Calculated longitudinal speed of sound, Poisson's ratio and bulk modulus for crystals that contain molybdenum

For 10 crystals that contain molybdenum, the longitudinal speed of sound, Poisson's ratio and bulk modulus were calculated with MACE-MPA-0 in MACE, and the results are collected below.

```
crystal     structure  longitudinal speed of sound (km/s)  Poisson's ratio  bulk modulus (GPa)
AlCoMo2         F-43m                               6.128            0.374              227.22
NbCo2Mo          Cmmm                               5.988            0.347              229.87
W4MoN5          P-6m2                               7.065            0.307              476.10
AlNiWMo         F-43m                               4.837            0.408              199.93
TiMoC            P3m1                               7.319            0.365              269.10
WMo              Cmmm                               5.933            0.327              339.12
Zr3NbWMoN6         Cm                               6.891            0.330              275.02
NbMo7           Im-3m                               6.667            0.339              297.28
CoMoB           P-62m                               7.579            0.325              337.44
Ru4WMo3         P-6m2                               5.645            0.362              275.87
```

- Crystals with a higher bulk modulus tend to have a lower Poisson's ratio.
- TiMoC and NbCo2Mo provide a counterexample. The bulk modulus of TiMoC is higher (269.10 GPa against 229.87 GPa), but the Poisson's ratio of TiMoC is higher (0.365 against 0.347).
- The Poisson's ratio ranges from 0.307 for W4MoN5 up to 0.408 for AlNiWMo.